Calculated density and volume per atom of crystals of space group Pm-3m

What follows is a table of density and volume per atom for 16 crystals of space group Pm-3m, computed with VASP 6.6.1 at the PBE level. The mean atomic mass is included for reference and comes from the formula, not from the calculations.

\begin{tabular}{lrrr}
\hline
crystal & mean atomic mass (u) & density (g/cm³) & volume per atom (Å³) \\
\hline
BiO4 & 54.60 & 6.22 & 14.6 \\
Si6As & 34.78 & 1.88 & 30.8 \\
Cs2Ge3 & 96.74 & 3.64 & 44.1 \\
Ge3Cl2 & 57.76 & 3.64 & 26.3 \\
Mn & 54.94 & 7.65 & 11.9 \\
Cs4Br & 122.31 & 2.35 & 86.3 \\
Re & 186.21 & 18.14 & 17.1 \\
Bi2H3 & 84.20 & 8.80 & 15.9 \\
RuBr4 & 84.14 & 4.01 & 34.9 \\
Yb & 173.05 & 7.21 & 39.8 \\
In2Sb3 & 118.98 & 5.44 & 36.3 \\
InW4 & 170.04 & 12.70 & 22.2 \\
Zn2Ag3 & 90.87 & 6.55 & 23.0 \\
Mo3P5 & 55.34 & 6.06 & 15.2 \\
ZnIr3C4 & 86.26 & 13.55 & 10.6 \\
La2O3 & 65.16 & 5.65 & 19.1 \\
\hline
\end{tabular}

Among the crystals listed, the highest density belongs to Re (18.14 g/cm³) and the lowest density to Si6As (1.88 g/cm³). Across the table, crystals with a larger volume per atom tend to have a lower density, although the trend is not strict.

Set against BiO4, InW4 breaks the pattern: with 22.2 Å³ its volume per atom is larger than the 14.6 Å³ of BiO4, but with 12.70 g/cm³ its density is higher than the 6.22 g/cm³ of BiO4. Although the atoms of InW4 take up more room than those of BiO4, InW4 has the higher density. Density is the mean atomic mass divided by the volume per atom, and the mean atomic mass of InW4, 170.04 u, is larger than the 54.60 u of BiO4, which is enough to explain the result.